Band gap and energy above the bulk for a set of sheets that contain molybdenum

Each row holds one of 11 sheets that contain molybdenum, together with its band gap and energy above the bulk. The values come from PBE+D3(BJ) calculations run in VASP.

| crystal | form | band gap (eV) | energy above the bulk (J/m²) |
|---|---|---|---|
| W2Mo2TeSe7 | 2 layers | 1.108 | 0.579 |
| MoSO | 2 layers | 0.000 | 0.588 |
| WMoTeS3 | single layer | 1.590 | 0.578 |
| ZrMoTeO8 | 2 layers | 3.197 | 0.499 |
| TiMoS4 | 2 layers | 0.000 | 0.593 |
| WMoSe3S | 3 layers | 0.792 | 0.591 |
| MoS2 | 2 layers | 1.214 | 0.548 |
| WMoTe3S | single layer | 1.095 | 0.575 |
| NbMoSe4 | 4 layers | 0.000 | 0.624 |
| ReMo2SeS5 | 2 layers | 0.000 | 0.611 |
| Mo5Te3Se7 | 2 layers | 0.895 | 0.589 |

Averaged over the 5 crystals that contain tellurium, the band gap is 1.577 eV, against 0.334 eV for the rest. Across the table, a lower energy above the bulk is mostly found in crystals whose band gap is larger. One exception is WMoSe3S: its band gap is larger than that of MoSO (0.792 eV against 0.000 eV), yet its energy above the bulk is higher, at 0.591 J/m² against 0.588 J/m².